Computed values for films that contain arsenic: electron affinity, minimum direct gap and ionisation energy

Calculated with PBEsol in PySCF, the electron affinity, minimum direct gap and ionisation energy of 6 films that contain arsenic are set out below. Before these calculations, the crystal structures were relaxed with r2SCAN.

```
crystal           crystal structure    film  electron affinity (eV)  minimum direct gap (eV)  ionisation energy (eV)
In2AgAsSe2(100)               I-4m2   4.3 Å                   4.363                     0.28                    4.65
AlIn2Sb2As(010)                Imm2  19.8 Å                   4.311                     0.24                    4.55
In3SbAsP(010)                  Imm2   8.9 Å                   4.131                     0.58                    4.71
In5Sb3As2(11-20)                R3m   9.0 Å                   3.873                     0.74                    4.61
AlAs(001)                      Pa-3   7.0 Å                   3.797                     1.99                    5.48
Al2BAsP2(100)                 I-4m2   3.6 Å                   3.592                     1.56                    5.15
```

On the whole, a higher ionisation energy goes with a larger minimum direct gap. In2AgAsSe2(100) is an exception: its ionisation energy is higher than that of In5Sb3As2(11-20) (4.65 eV against 4.61 eV), yet its minimum direct gap is smaller (0.28 eV against 0.74 eV). The highest ionisation energy in the table belongs to AlAs(001), at 5.48 eV, and the lowest to AlIn2Sb2As(010), at 4.55 eV. The mean ionisation energy is 4.62 eV for the 3 crystals that contain antimony and 5.09 eV for the remainder.